This table contains calculated mean nearest-neighbour distance, density of states near the Fermi level and density for 13 crystals that contain gallium. Method: PBEsol. Code: Quantum ESPRESSO 7.5. Unlike the other columns, the mean atomic mass requires no calculation beyond the formula.

| crystal | structure | mean atomic mass (u) | mean nearest-neighbour distance (Å) | DOS within 0.2 eV of the Fermi level (states/eV per atom) | density (g/cm³) |
|---|---|---|---|---|---|
| GaSiN2 | P6_3/mmc | 31.46 | 1.77 | 0.42 | 4.645 |
| TiGaO3 | cubic perovskite | 33.12 | 2.07 | 0.30 | 4.902 |
| Ga4Sb2PN | R3m | 70.92 | 2.32 | 0.17 | 5.414 |
| Be2AlGaIr4 | R-3m | 110.45 | 2.49 | 0.26 | 15.018 |
| AlGaNi6 | P4/mmm | 56.11 | 2.49 | 0.90 | 8.514 |
| NbGaCo2 | P4/mmm | 70.12 | 2.50 | 0.70 | 9.334 |
| TiGaP | P-62m | 49.52 | 2.52 | 0.70 | 5.495 |
| Ga2InSb2P | P3m1 | 88.13 | 2.53 | 0.09 | 5.344 |
| Nb6GaSn | Pm-3 | 93.23 | 2.61 | 1.49 | 8.858 |
| GaAu | P2_13 | 133.35 | 2.65 | 0.30 | 12.688 |
| NbGa3 | I4/mmm | 75.52 | 2.67 | 0.16 | 8.138 |
| Ga5PtW2 | P4/mmm | 113.92 | 2.68 | 0.54 | 12.503 |
| Hf4AlGa3 | Pmmm | 118.76 | 2.90 | 0.70 | 11.045 |

The table shows a broad positive relation between mean nearest-neighbour distance and mean atomic mass: a larger mean nearest-neighbour distance usually accompanies a higher mean atomic mass. Counter to this, TiGaP combines a larger mean nearest-neighbour distance than Ga4Sb2PN (2.52 Å against 2.32 Å) with a lower mean atomic mass (49.52 u against 70.92 u). Of the crystals listed, Hf4AlGa3 has the largest mean nearest-neighbour distance (2.90 Å) and GaSiN2 the smallest (1.77 Å). GaAu and NbGa3 have almost the same mean nearest-neighbour distance (2.65 Å and 2.67 Å) but clearly different mean atomic mass (133.35 u and 75.52 u). Whether each of these crystals can actually be made is not determined by such calculations, and some are known only on paper.